**Density of states near the Fermi level, maximum shift of a host atom and outward shift of the neighbours across molybdenum vacancies in crystals that contain molybdenum**

For 8 molybdenum vacancies in crystals that contain molybdenum, we calculated the density of states near the Fermi level, maximum shift of a host atom and outward shift of the neighbours with PBE in VASP, and the results are gathered in the table below.

```
crystal  crystal structure                                      defect  DOS within 0.4 eV of the Fermi level (states/eV per atom)  max. shift of a host atom (Å)  mean outward shift of neighbours (Å)
TiMoN2               P-6m2                Mo vacancy, cell of 35 atoms                                                      0.456                            0.3                                  0.13
NbMoN2                P3m1  Mo vacancy (site 1 of 2), cell of 31 atoms                                                      0.374                            0.2                                  0.05
MoSiC2              P6_3mc                Mo vacancy, cell of 31 atoms                                                      0.406                            0.2                                  0.15
WMo3N4               P-6m2  Mo vacancy (site 2 of 2), cell of 31 atoms                                                      0.401                            0.1                                  0.00
AlMo3                Pm-3n                Mo vacancy, cell of 31 atoms                                                      0.577                            0.1                                 -0.01
ReMo                  R-3m                Mo vacancy, cell of 31 atoms                                                      0.995                            0.1                                 -0.03
TiMoC                 P3m1                Mo vacancy, cell of 26 atoms                                                      0.624                            0.1                                  0.03
W3Mo5                 Pmmm  Mo vacancy (site 1 of 4), cell of 31 atoms                                                      0.606                            0.0                                 -0.02
```

- There is a general tendency for the maximum shift of a host atom to be larger in crystals whose outward shift of the neighbours is larger.
- Not every pair follows this. Although the Mo vacancy in MoSiC2 has a larger outward shift of the neighbours than the Mo vacancy in TiMoN2 (0.15 Å against 0.13 Å), its maximum shift of a host atom is smaller (0.2 Å against 0.3 Å).
- For the outward shift of the neighbours, the two extremes are the Mo vacancy in MoSiC2, at 0.15 Å, and the Mo vacancy in ReMo, at -0.03 Å.